The table holds calculated density of states near the Fermi level and surface energy of 19 films that contain carbon. Method: PBEsol. Program: Quantum ESPRESSO.

```
crystal           crystal structure    film  DOS within 0.2 eV of the Fermi level (states/eV per atom)  surface energy (J/m²)
GeC3(100)                      Imm2   5.7 Å                                                      0.191                   0.78
Hf6CN5(100)                    C2/m  20.3 Å                                                      0.267                   1.57
Ta2NbC3(001)                   Cmcm   6.7 Å                                                      0.354                   1.81
Ti2BC(100)                   P2_1/m  13.1 Å                                                      0.290                   1.84
HfTiC2(110)                  P4/mmm   6.7 Å                                                      0.207                   1.87
NbSi3C4(11-20)                 P3m1   4.7 Å                                                      0.243                   2.39
V2SiC(11-20)                   R-3m   8.6 Å                                                      0.771                   2.64
Nb2CN(10-10)                  P-3m1   7.8 Å                                                      0.481                   2.64
TiNb3CN3(11-20)                 R3m   6.2 Å                                                      0.546                   2.79
HfNbC2(10-10)                  R-3m   3.7 Å                                                      0.317                   3.14
ZrTi2WC4(11-20)                R-3m   6.2 Å                                                      0.394                   3.36
NbC(110)                  rock salt  11.0 Å                                                      0.386                   3.36
Nb3CN2(010)                    Amm2  18.3 Å                                                      0.445                   3.40
Hf2Ti2C3N(11-20)               R-3m   7.9 Å                                                      0.299                   3.44
TaNb2C3(10-10)                P-3m1   8.2 Å                                                      0.369                   3.51
ScTaC2(11-20)                  R-3m   4.8 Å                                                      0.480                   3.63
V2C(010)                       Pbcn   8.5 Å                                                      0.819                   3.72
TiNbC2(11-20)                  R-3m   6.2 Å                                                      0.556                   3.73
Ta3V2C5(001)                   Immm  23.0 Å                                                      0.521                   3.83
```

Sorted by surface energy, the crystals show a mostly rising density of states near the Fermi level. A crystal with a higher surface energy usually has a higher density of states near the Fermi level. TaNb2C3(10-10) does not follow this. Its surface energy is higher than that of V2SiC(11-20), 3.51 J/m² against 2.64 J/m². Yet its density of states near the Fermi level is lower: 0.369 states/eV per atom against 0.771 states/eV per atom. Of the crystals in the table, 3 contain vanadium. Mean density of states near the Fermi level of this group: 0.704 states/eV per atom. Mean density of states near the Fermi level of the others: 0.364 states/eV per atom.